Crystals of space group I-4m2: mean nearest-neighbour distance, density, minimum direct gap and lattice parameter c

We calculated mean nearest-neighbour distance, density, minimum direct gap and lattice parameter c for 10 crystals of space group I-4m2 with PBEsol+D3, using GPAW, and put the results in the table below.

```
crystal     mean nearest-neighbour distance (Å)  density (g/cm³)  minimum direct gap (eV)   c (Å)
Cd3Te2Se                                  2.695            6.029                     0.58  18.611
Mg3Te2Se                                  2.662            3.770                     2.20  18.395
AlIn2Sb2As                                2.646            5.337                     0.18  18.607
AlIn2Sb2P                                 2.607            5.097                     0.33  18.406
AlIn2As3                                  2.535            5.179                     0.40  17.705
Zn3Te2Se                                  2.520            5.824                     1.15  17.436
GaIn2P3                                   2.453            4.670                     0.86  17.171
AlGa2As3                                  2.448            4.783                     0.92  16.953
Ga3As2P                                   2.412            4.945                     0.90  16.732
GaB2PN2                                   1.771            4.337                     0.75  13.017
```

Cd3Te2Se has the largest lattice parameter c here, 18.611 Å. At the other end is GaB2PN2, with 13.017 Å. There's a general trend here: the larger the mean nearest-neighbour distance, the larger the lattice parameter c, more or less. It doesn't hold for Mg3Te2Se compared with AlIn2Sb2As. Its mean nearest-neighbour distance is larger (2.662 Å against 2.646 Å), yet its lattice parameter c, at 18.395 Å, is smaller than that of AlIn2Sb2As, at 18.607 Å. Averaged over the 4 crystals that contain gallium, lattice parameter c comes to 15.968 Å. For all the others it's 18.193 Å.